Surface energy, electron affinity and minimum direct gap in films that contain sulfur

The surface energy, electron affinity and minimum direct gap of 16 films that contain sulfur were calculated with PBE, using VASP 6.6.1, and are collected in the table.

\begin{tabular}{lrrrrr}
\hline
crystal & crystal structure & film & surface energy (J/m²) & electron affinity (eV) & minimum direct gap (eV) \\
\hline
MgS(001) & rock salt & 10.4 Å & 0.40 & 2.7 & 3.2 \\
CdSO4(100) & Pmn2\_1 & 16.4 Å & 0.32 & 4.9 & 3.1 \\
ZnS(11-20) & P6\_3mc & 3.8 Å & 0.30 & 3.2 & 3.0 \\
CsGaS2(100) & C2/c & 10.7 Å & 0.18 & 2.5 & 2.5 \\
Zn2CdS3(100) & I-4m2 & 3.9 Å & 0.29 & 3.6 & 2.4 \\
KYS2(11-20) & R-3m & 10.1 Å & 0.68 & 2.4 & 2.0 \\
CdS(10-10) & wurtzite & 3.6 Å & 0.24 & 3.8 & 2.0 \\
Zn4CdTeS4(11-20) & R3m & 6.0 Å & 0.28 & 3.8 & 1.9 \\
Zn2SeS(010) & Pmc2\_1 & 6.8 Å & 0.29 & 3.8 & 1.8 \\
Na3AsS4(001) & P-42\_1c & 14.4 Å & 0.25 & 4.2 & 1.7 \\
Hf2SN2(11-20) & P6\_3/mmc & 5.4 Å & 1.33 & 4.9 & 1.6 \\
ScTlS2(11-20) & P6\_3/mmc & 5.7 Å & 0.55 & 3.0 & 1.4 \\
Pb5SeS4(11-20) & R-3m & 8.6 Å & 0.24 & 3.3 & 1.4 \\
Cd5Te4S(11-20) & R3m & 9.2 Å & 0.17 & 4.1 & 1.4 \\
ScInS3(10-10) & P6\_3/mmc & 14.4 Å & 0.43 & 4.7 & 0.9 \\
Ge5Te3SeS(010) & Cm & 8.2 Å & 0.20 & 4.0 & 0.9 \\
\hline
\end{tabular}

Among the entries, the highest surface energy belongs to Hf2SN2(11-20), at 1.33 J/m², and the lowest to Cd5Te4S(11-20), at 0.17 J/m². No clear relation between minimum direct gap and surface energy is apparent in this table.